# Crystals of space group Cm that contain selenium: formation energy, density and volume per atom

Calculations with PBE in VASP give the formation energy, density and volume per atom shown here. The set holds 7 crystals of space group Cm that contain selenium. Mean atomic mass needs no calculation. The formula alone gives it.

| crystal | formation energy (eV/atom) | density (g/cm³) | mean atomic mass (u) | volume per atom (Å³) |
|---|---|---|---|---|
| Mg6Se5S | -1.2788 | 3.0 | 47.73 | 26.21 |
| ZnCdSeS | -0.6725 | 4.8 | 72.21 | 24.78 |
| Zn5Cd5Se8S2 | -0.6507 | 5.1 | 79.24 | 25.83 |
| ZnCdSn3Se5 | -0.4229 | 5.9 | 92.88 | 26.14 |
| Zn3CdHg2Se6 | -0.4943 | 6.1 | 98.63 | 26.90 |
| Zn2Hg3Te4Se | -0.2889 | 6.8 | 132.19 | 32.45 |
| Pb6TeSe3S2 | -0.4768 | 7.5 | 139.32 | 31.02 |

Look at density and formation energy side by side. A higher density usually comes with a higher formation energy. Take Zn3CdHg2Se6 and ZnCdSn3Se5. Zn3CdHg2Se6 has the higher density, 6.1 g/cm³ against 5.9 g/cm³. But its formation energy is lower, -0.4943 eV/atom against -0.4229 eV/atom. The highest formation energy belongs to Zn2Hg3Te4Se (-0.2889 eV/atom). The lowest formation energy belongs to Mg6Se5S (-1.2788 eV/atom). Measured volumes are usually slightly smaller than those from PBE. This makes the calculated densities slightly too low.